**Table of band gap and elastic constant C44 for crystals that contain oxygen**

The table lists the band gap and elastic constant C44 of 14 crystals that contain oxygen, calculated with PBE in VASP 6.6.1. The mean atomic mass is given for reference. It comes from the formula, not from the calculations. Band gaps calculated with PBE are usually smaller than measured ones.

| crystal | structure | band gap (eV) | C44 (GPa) | mean atomic mass (u) |
|---|---|---|---|---|
| ZnBe3O4 | I-42m | 4.31 | 143.4 | 19.6 |
| HfSiO4 | I4_1/amd | 5.32 | 107.7 | 45.1 |
| Be3CdO4 | I-42m | 3.01 | 100.7 | 25.4 |
| SrTi2SnO6 | Fm-3m | 1.52 | 98.1 | 39.8 |
| MgSiO3 | R-3 | 5.81 | 93.9 | 20.1 |
| Li2TaAsO6 | P4/m | 0.65 | 90.4 | 36.6 |
| ScInO3 | R3c | 2.69 | 67.5 | 41.6 |
| TaSi2BiO8 | I-4m2 | 1.73 | 67.2 | 47.8 |
| Ba2GdSbO6 | Fm-3m | 3.46 | 62.6 | 65.0 |
| Zr2SnPbO6 | P4/mmm | 2.06 | 58.4 | 60.4 |
| In2O3 | P-3m1 | 0.54 | 51.7 | 55.5 |
| SrPbO3 | cubic perovskite | 0.00 | 44.3 | 68.6 |
| TiPbSO2 | P4/mmm | 0.26 | 37.2 | 63.8 |
| FeO | rock salt | 0.00 | 35.4 | 35.9 |

The elastic constant C44 is highest for ZnBe3O4, at 143.4 GPa, and lowest for FeO, at 35.4 GPa. The elastic constant C44 and the band gap tend to rise together. Where the elastic constant C44 is higher, the band gap is mostly larger. One exception is SrTi2SnO6 against Ba2GdSbO6: SrTi2SnO6 has the higher elastic constant C44 (98.1 GPa against 62.6 GPa), yet its band gap is smaller (1.52 eV against 3.46 eV). Averaged over the 3 crystals that contain lead, the elastic constant C44 is 46.6 GPa. Over the remaining crystals it is 83.5 GPa.